We report the density and volume per atom of 11 crystals of space group Pmm2. All values were computed with MACE-MPA-0 in MACE 0.3.16.

```
crystal     density (g/cm³)  volume per atom (Å³)
In2Cd3Pt3              12.7                18.880
Ti2PdPt                10.6                15.593
ZrTaC2                  9.8                12.537
AlNi6Bi                 9.7                12.629
NiCuAg4Ge2              9.0                16.099
Al4Ni2IrRu              8.4                12.888
Ge2SnAs                 6.5                21.661
SiSn2Pb                 6.0                32.639
SiGeSn2                 5.0                28.024
AlIn3SbP3               4.5                27.137
MnCd3S4                 4.3                25.157
```

A larger volume per atom usually goes with a lower density in this set. In2Cd3Pt3 and AlNi6Bi form an exception. In2Cd3Pt3 leads in volume per atom, with 18.880 Å³ against 12.629 Å³. Its density is higher nonetheless, with 12.7 g/cm³ against 9.7 g/cm³.

In2Cd3Pt3 is denser than AlNi6Bi despite its larger volume per atom. The reason is the mean atomic mass, which is 144.01 u for In2Cd3Pt3 and 73.52 u for AlNi6Bi. Since density is this mass divided by the volume per atom, the heavier atoms outweigh the extra room. The 3 crystals that contain tin have a mean density of 5.8 g/cm³. The remaining crystals average 8.6 g/cm³.